Summary of volume per atom, degree of spin polarisation near the Fermi level and density of states near the Fermi level for crystals that contain copper

The table lists the volume per atom, degree of spin polarisation near the Fermi level and density of states near the Fermi level of 12 crystals that contain copper, calculated with PBE in VASP.

| crystal | structure | volume per atom (Å³) | degree of spin polarisation (%) | DOS within 0.2 eV of the Fermi level (states/eV per atom) |
|---|---|---|---|---|
| TiAl2Cu | Imm2 | 15.1 | 3.2 | 0.88 |
| CoNiCu2 | P2/m | 11.4 | 64.0 | 1.01 |
| Fe5CuPt2 | Cmmm | 13.0 | 58.8 | 0.82 |
| Co4Ni3Cu | P-4m2 | 11.0 | 71.7 | 1.12 |
| Co3Ni3Cu2 | R-3m | 11.2 | 76.0 | 1.33 |
| Co2Cu | I4/mmm | 11.3 | 67.4 | 0.94 |
| AlNi6Cu | P4/mmm | 11.2 | 46.2 | 1.07 |
| HfCdCu2O4 | P-3m1 | 14.5 | 9.4 | 0.44 |
| CdCu2SnO4 | P4mm | 15.6 | 9.5 | 0.29 |
| NiCu5 | P-6m2 | 11.8 | 6.5 | 0.47 |
| Co2CuGe2 | Pmma | 13.0 | 11.4 | 0.59 |
| Cr6CoCu | P-6m2 | 11.6 | 13.8 | 1.52 |

Of the crystals listed, CdCu2SnO4 has the largest volume per atom, at 15.6 Å³, and Co4Ni3Cu the smallest, at 11.0 Å³. The volume per atom and the degree of spin polarisation near the Fermi level tend to move in opposite directions, a larger volume per atom usually being accompanied by a lower degree of spin polarisation near the Fermi level.

The tendency does not hold for CoNiCu2 compared with AlNi6Cu. With volume per atom values of 11.4 Å³ and 11.2 Å³, their degrees of spin polarisation near the Fermi level are 64.0 % and 46.2 %, so the degree of spin polarisation near the Fermi level of CoNiCu2 is higher. Another exception is given by Fe5CuPt2 and Cr6CoCu. Although Fe5CuPt2 has a larger volume per atom than Cr6CoCu, 13.0 Å³ versus 11.6 Å³, a degree of spin polarisation near the Fermi level of 58.8 % is computed for it, which is higher than the 13.8 % of Cr6CoCu. The 5 crystals that contain nickel have a mean volume per atom of 11.3 Å³, the others one of 13.4 Å³. With PBE, volumes are usually found slightly larger than measured, so the densities are slightly too low.